**Values of minimum direct gap, density, volume per atom and effective hole mass for crystals that contain calcium**

The following table covers 6 crystals that contain calcium. It shows their calculated minimum direct gap, density, volume per atom and effective hole mass, obtained with SOGGA11 in VASP.

| crystal | minimum direct gap (eV) | density (g/cm³) | volume per atom (Å³) | hole mass (mₑ) |
|---|---|---|---|---|
| Ca2AuP (Heusler) | 0.37 | 5.4 | 23.89 | 0.1 |
| CaAlBiO (P6_3mc) | 1.00 | 5.1 | 23.65 | 0.2 |
| CaAlSbO (P6_3mc) | 1.61 | 3.7 | 22.74 | 0.3 |
| CaAlAsO (P6_3mc) | 2.63 | 3.4 | 19.35 | 0.3 |
| CaAlPO (P6_3mc) | 2.97 | 2.6 | 18.20 | 0.4 |
| CaTiO3 (I4/mcm) | 2.31 | 3.9 | 11.59 | 1.9 |

On the whole, a larger minimum direct gap goes with a lower density in this table. A few crystals may not follow this. Not every pair fits. Compare CaTiO3 (minimum direct gap 2.31 eV, density 3.9 g/cm³) with CaAlSbO (minimum direct gap 1.61 eV, density 3.7 g/cm³). The minimum direct gap is larger for CaTiO3, and yet the density is higher. CaAlPO has the largest minimum direct gap in the table, 2.97 eV. At the other end, Ca2AuP has the smallest minimum direct gap, 0.37 eV.